The table covers 12 films that contain silicon. Their minimum direct gap and ionisation energy were obtained from calculations with PBEsol in the unnamed code.

| crystal | crystal structure | film | minimum direct gap (eV) | ionisation energy (eV) |
|---|---|---|---|---|
| SiO2(110) | C222_1 | 13.0 Å | 1.716 | 6.49 |
| CdAg2SiS4(100) | I-42m | 13.8 Å | 0.992 | 6.10 |
| SiSn(10-10) | wurtzite | 3.7 Å, H-capped | 1.416 | 4.86 |
| Y2Si2O7(110) | C2/m | 16.1 Å | 4.289 | 6.37 |
| SnSiO4(110) | C222_1 | 5.1 Å | 2.961 | 8.25 |
| Lu2Si2O7(110) | C2/m | 10.6 Å | 4.101 | 6.63 |
| Cu2SiTe3(100) | Imm2 | 4.2 Å | 0.639 | 4.60 |
| Si7C(010) | Cm | 3.6 Å | 0.824 | 5.11 |
| CdSiN2(010) | Pna2_1 | 6.7 Å | 1.861 | 5.73 |
| SiGe(110) | C2/c | 9.9 Å, H-capped | 1.635 | 4.73 |
| Si2GeSn(11-20) | R3m | 10.2 Å, H-capped | 0.849 | 4.46 |
| SiGeO4(110) | I4_1md | 6.5 Å | 3.032 | 8.49 |

SiGeO4(110) has the highest ionisation energy in the table (8.49 eV), and Si2GeSn(11-20) has the lowest ionisation energy (4.46 eV). A higher ionisation energy mostly goes with a larger minimum direct gap. SnSiO4(110) and Y2Si2O7(110) do not follow this: SnSiO4(110) has the higher ionisation energy (8.25 eV against 6.37 eV), but its minimum direct gap is smaller (2.961 eV against 4.289 eV). CdAg2SiS4(100) and SiGe(110) also depart from the trend. The ionisation energy of CdAg2SiS4(100) is higher, 6.10 eV compared with 4.73 eV, but its minimum direct gap of 0.992 eV is smaller than the 1.635 eV of SiGe(110). SiO2(110) and Y2Si2O7(110) have nearly the same ionisation energy (6.49 eV and 6.37 eV) but clearly different minimum direct gaps (1.716 eV and 4.289 eV). Crystals that contain oxygen, 5 in total, average 7.25 eV in ionisation energy. The remaining crystals average 5.08 eV.